## Band gap, mean nearest-neighbour distance, formation energy and density across a set of crystals that contain magnesium

Using VASP 6.6.1 with LDA, I calculated the band gap, mean nearest-neighbour distance, formation energy and density of 8 crystals that contain magnesium, as listed below.

| crystal | structure | band gap (eV) | mean nearest-neighbour distance (Å) | formation energy (eV/atom) | density (g/cm³) |
|---|---|---|---|---|---|
| MgSc7 | P-6m2 | 0.0 | 3.114 | 0.0272 | 3.148 |
| Mg4ZnCdSe6 | P3m1 | 1.4 | 2.518 | -1.0151 | 4.128 |
| MgZnO2 | Cmmm | 2.1 | 1.927 | -2.3270 | 4.219 |
| Mg3Cd4HgTe8 | Pm | 0.8 | 2.769 | -0.5037 | 5.491 |
| Mg3BeHg3Te7 | R3m | 0.2 | 2.699 | -0.4199 | 5.949 |
| MgAg | CsCl type | 0.0 | 2.805 | -0.2734 | 6.456 |
| MgCdSn2O4 | P4mm | 0.6 | 2.142 | -1.6931 | 6.712 |
| MgWO4 | P2/c | 3.2 | 1.872 | -2.7971 | 7.084 |

There was a general tendency for a higher formation energy to go with a larger mean nearest-neighbour distance. Mg3BeHg3Te7 and Mg3Cd4HgTe8 did not fit this. The formation energy of Mg3BeHg3Te7 was higher (-0.4199 eV/atom against -0.5037 eV/atom), but its mean nearest-neighbour distance was smaller, 2.699 Å against 2.769 Å. In terms of mean nearest-neighbour distance, MgSc7 was at the top with 3.114 Å and MgWO4 at the bottom with 1.872 Å. With LDA, calculated band gaps tend to come out smaller than the measured values.